The band gap, ionisation energy and electron affinity of single layers

The table below lists the band gap, ionisation energy and electron affinity of 15 single layers. All values were calculated with revTPSS in VASP. Before these calculations, the crystal structures had been relaxed with a different method, PBE.

| crystal | band gap (eV) | ionisation energy (eV) | electron affinity (eV) |
|---|---|---|---|
| Zr3Se5S | 0.7 | 5.8 | 5.16 |
| SiGe3C4 | 2.3 | 4.9 | 2.62 |
| Hf3TeSe2S3 | 0.6 | 5.5 | 4.91 |
| Mg3CdI8 | 2.7 | 6.5 | 3.88 |
| SnSe2 | 0.8 | 6.2 | 5.31 |
| GeC | 2.2 | 4.9 | 2.68 |
| MgI2 | 3.9 | 6.6 | 2.66 |
| GaAgBr4 | 1.6 | 6.3 | 4.65 |
| SnS2 | 1.7 | 6.9 | 5.22 |
| TiSn2S6 | 0.7 | 6.5 | 5.83 |
| MgCdI4 | 2.5 | 6.5 | 3.98 |
| PtSn2S6 | 1.6 | 6.4 | 4.83 |
| SbAsTe2Se | 0.7 | 5.0 | 4.30 |
| Hf3Te2SeS3 | 0.3 | 5.1 | 4.79 |
| CdI2 | 2.7 | 6.5 | 3.85 |

The largest band gap belongs to MgI2 (3.9 eV), and the smallest to Hf3Te2SeS3 (0.3 eV). As a general tendency, the electron affinity is smaller where the band gap is larger.

Here is one case that does not fit: the band gap is 0.8 eV for SnSe2 and 0.3 eV for Hf3Te2SeS3, while the electron affinity is 5.31 eV for SnSe2 and 4.79 eV for Hf3Te2SeS3, so SnSe2 has the larger electron affinity of the two. SnS2 and SbAsTe2Se are another exception: SnS2 has the larger band gap (1.7 eV against 0.7 eV), yet its electron affinity is larger than that of SbAsTe2Se (5.22 eV against 4.30 eV). If you take only the 4 crystals that contain iodine, their band gap averages 3.0 eV, compared with 1.2 eV for the rest.